### Crystals of space group P-6m2, with calculated mean nearest-neighbour distance and density of states near the Fermi level

Values of mean nearest-neighbour distance and density of states near the Fermi level for 16 crystals of space group P-6m2. They were calculated in GPAW 26.7.0 with LDA.

| crystal | mean nearest-neighbour distance (Å) | DOS within 0.2 eV of the Fermi level (states/eV per atom) |
|---|---|---|
| PtSeS | 2.4783 | 0.551 |
| TaNbP2 | 2.5062 | 0.185 |
| Zn3BiAs2P | 2.4306 | 0.156 |
| TaAsCl | 2.5831 | 0.440 |
| Ga5Cd | 2.8895 | 0.351 |
| TaMoP2Cl2 | 2.4609 | 0.638 |
| Hf3Ga3In2 | 2.8466 | 0.559 |
| MgSc7 | 3.1133 | 1.893 |
| MnRh3B2C2 | 1.9644 | 0.293 |
| ReSnS4 | 2.4688 | 0.368 |
| TaSnS4 | 2.5109 | 0.473 |
| VMnC2 | 1.9937 | 0.330 |
| CrWP2I2 | 2.5308 | 0.546 |
| TaNbN2 | 2.1970 | 0.088 |
| Ti3Ga3In2 | 2.7421 | 0.738 |
| TiSiC2 | 1.8977 | 0.113 |

The largest mean nearest-neighbour distance is that of MgSc7, at 3.1133 Å. The smallest mean nearest-neighbour distance is that of TiSiC2, at 1.8977 Å. A higher density of states near the Fermi level mostly goes with a larger mean nearest-neighbour distance in this table. Compare TaMoP2Cl2 with Ga5Cd. TaMoP2Cl2 has the higher density of states near the Fermi level (0.638 states/eV per atom against 0.351 states/eV per atom), but its mean nearest-neighbour distance is smaller (2.4609 Å against 2.8895 Å).